# Computed maximum shift of a host atom, gap between filled and empty levels and outward shift of the neighbours across point defects in crystals that contain silicon

Calculations with PBEsol in VASP 6.6.1 provided the maximum shift of a host atom, gap between filled and empty levels and outward shift of the neighbours of 8 point defects in crystals that contain silicon, which are summarized in the table below.

| crystal | crystal structure | defect | max. shift of a host atom (Å) | gap between filled and empty levels (eV) | mean outward shift of neighbours (Å) |
|---|---|---|---|---|---|
| Si5Ge2 | R3m | Si vacancy (site 4 of 10), cell of 41 atoms | 0.990 | 0.00 | -0.5 |
| Si5Sn | P3m1 | Sn vacancy, cell of 23 atoms | 0.750 | 0.00 | -0.6 |
| Si7Sn | I-42m | Sn vacancy, cell of 31 atoms | 0.704 | 0.73 | 0.7 |
| Si7Ge | P3m1 | Si vacancy (site 3 of 7), cell of 31 atoms | 0.670 | 0.44 | 0.4 |
| SiGe | P-6m2 | Ge vacancy (next to 4 Ge), cell of 31 atoms | 0.457 | 0.00 | -0.2 |
| Ge2SiN4 | Cc | Si vacancy, cell of 27 atoms | 0.238 | 0.00 | 0.1 |
| Si3Ge3N8 | Pm | N vacancy (site 6 of 8), cell of 27 atoms | 0.183 | 0.00 | 0.0 |
| Si4Ge3Sn3 | R3m | Si-on-Ge antisite (next to 1 Ge and 3 Si), cell of 30 atoms | 0.043 | 0.00 | 0.0 |

At the upper end of the outward shift of the neighbours column stands the Sn vacancy in Si7Sn with 0.7 Å. At the lower end stands the Sn vacancy in Si5Sn with -0.6 Å. The gap between filled and empty levels and the outward shift of the neighbours tend to rise together: a larger gap between filled and empty levels usually comes with a larger outward shift of the neighbours.